### A look at substitution energy, change in volume per atom, maximum gap near the Fermi level and distance to the site's neighbours in point defects in crystals that contain selenium

Each of the 7 point defects in crystals that contain selenium in this table comes with its substitution energy, change in volume per atom, maximum gap near the Fermi level and distance to the site's neighbours, as calculated with r2SCAN+rVV10 in the unnamed plane-wave code.

```
crystal     crystal structure                      defect  substitution energy (eV)  change in volume (%)  max. gap near the Fermi level (eV)  mean distance to neighbours (Å)
ScZrAgSe4                Imma   N-doped, cell of 56 atoms                      1.37                -1.984                                 0.5                             2.13
MnGa2Se4                  I-4  Cr-doped, cell of 35 atoms                      1.15                 0.265                                 0.6                             2.51
InSe                    P-6m2  Al-doped, cell of 32 atoms                     -0.34                -0.988                                 0.9                             2.51
GeSe                     Pnma  Mn-doped, cell of 32 atoms                     -0.70                -0.829                                 1.0                             2.56
WSe2                 P6_3/mmc  Ir-doped, cell of 24 atoms                      3.02                 0.512                                 0.2                             2.57
In3AgP2Se2              P-4m2  Tl-doped, cell of 32 atoms                      1.06                 0.389                                 0.3                             2.60
Sn2SeS                 Pmn2_1  Br-doped, cell of 32 atoms                      0.47                 0.622                                 0.7                             3.01
```

Br-doped Sn2SeS has the largest distance to the site's neighbours in the table, at 3.01 Å, and N-doped ScZrAgSe4 the smallest, at 2.13 Å. Here change in volume per atom and distance to the site's neighbours go hand in hand. Where the change in volume per atom is larger, the distance to the site's neighbours is usually larger too. Compare Cr-doped MnGa2Se4 with Mn-doped GeSe. Cr-doped MnGa2Se4 has a larger change in volume per atom, 0.265 % against -0.829 %, and still its distance to the site's neighbours, at 2.51 Å, is smaller than that of Mn-doped GeSe, at 2.56 Å.

Defect energies here describe neutral defects, where atoms are exchanged with the pure elements.